Crystals that contain boron: calculated mean nearest-neighbour distance and minimum optical phonon frequency

For 12 crystals that contain boron, the mean nearest-neighbour distance and minimum optical phonon frequency were calculated with LDA using CP2K 2026.2, and the results are collected in the table.

| crystal | structure | mean nearest-neighbour distance (Å) | min. optical phonon at Γ (cm⁻¹) |
|---|---|---|---|
| B4AsP3 | R3m | 1.95 | 140.6 |
| Sc3SnB | Pm-3m | 2.46 | 129.6 |
| CrBO3 | R-3c | 1.49 | 274.3 |
| Al2GaB2As5 | Imm2 | 2.27 | 67.6 |
| GaBAsN | R3m | 1.78 | 130.8 |
| GaBO3 | R-3c | 1.50 | 221.7 |
| InBSb2 | R3m | 2.41 | 40.9 |
| ScBSb2 | P3m1 | 2.38 | -28.2 |
| YB2 | P6/mmm | 2.14 | 358.7 |
| AlBP2 | P-4m2 | 2.10 | 189.3 |
| AlB2AsP2 | I-4m2 | 2.07 | 149.4 |
| B2PN | R3m | 1.67 | 300.4 |

The minimum optical phonon frequency and the mean nearest-neighbour distance mostly ran in opposite directions: crystals with a higher minimum optical phonon frequency generally showed a smaller mean nearest-neighbour distance. Against this tendency, YB2 had a higher minimum optical phonon frequency than GaBAsN (358.7 cm⁻¹ against 130.8 cm⁻¹) but a mean nearest-neighbour distance that was larger (2.14 Å against 1.78 Å).

Of the crystals in the table, YB2 had the highest minimum optical phonon frequency, at 358.7 cm⁻¹, and ScBSb2 the lowest minimum optical phonon frequency, at -28.2 cm⁻¹. With a minimum optical phonon frequency of 129.6 cm⁻¹ for Sc3SnB and 130.8 cm⁻¹ for GaBAsN, the two crystals were close in minimum optical phonon frequency, yet their mean nearest-neighbour distance came out clearly apart, at 2.46 Å and 1.78 Å.

Where the table showed a negative phonon frequency, this represented an imaginary mode, and the structure in question was recorded as not stable in this form.